# Table of calculated formation energy and density of states near the Fermi level: crystals of four elements

This memo collects calculated formation energy and density of states near the Fermi level for 15 crystals of four elements. The calculations were run with PBEsol in Quantum ESPRESSO. The mean atomic mass is taken from the formula of each crystal and was not calculated.

| crystal | structure | formation energy (eV/atom) | DOS within 0.2 eV of the Fermi level (states/eV per atom) | mean atomic mass (u) |
|---|---|---|---|---|
| Cd5TeSe2S2 | I4mm | -0.4196 | 0.142 | 91.2 |
| WMoBiP3 | Cm | -0.1719 | 0.201 | 96.9 |
| Al3InSbN3 | Pm | -0.5190 | 0.210 | 44.9 |
| Si5Ge2SnC2 | R3m | 0.4460 | 0.270 | 42.8 |
| Hf2TiCN2 | P3m1 | -1.6444 | 0.297 | 74.1 |
| InAg5SnSb | Pmm2 | 0.0309 | 0.308 | 111.8 |
| TiNb3CN3 | R3m | -1.2634 | 0.390 | 47.6 |
| HfNbWN3 | Imm2 | -1.0733 | 0.395 | 82.9 |
| TiTaAlMo | P4mm | -0.2787 | 0.503 | 87.9 |
| HfNb2VN4 | P2/m | -1.3668 | 0.541 | 58.9 |
| PtGe4Te2Se3 | R3m | -0.1249 | 0.574 | 97.8 |
| KScRu2O6 | I-42m | -1.6461 | 0.623 | 38.2 |
| CrW3MoN5 | P3m1 | -0.4246 | 0.631 | 77.0 |
| NbRu2CN2 | Pm | -0.0085 | 0.697 | 55.8 |
| FeNiSbBr | P3m1 | 0.1413 | 1.273 | 79.1 |

At the upper end of the density of states near the Fermi level values is FeNiSbBr, with 1.273 states/eV per atom. At the lower end is Cd5TeSe2S2, with 0.142 states/eV per atom. Knowing the density of states near the Fermi level of a crystal in this table says little about its mean atomic mass.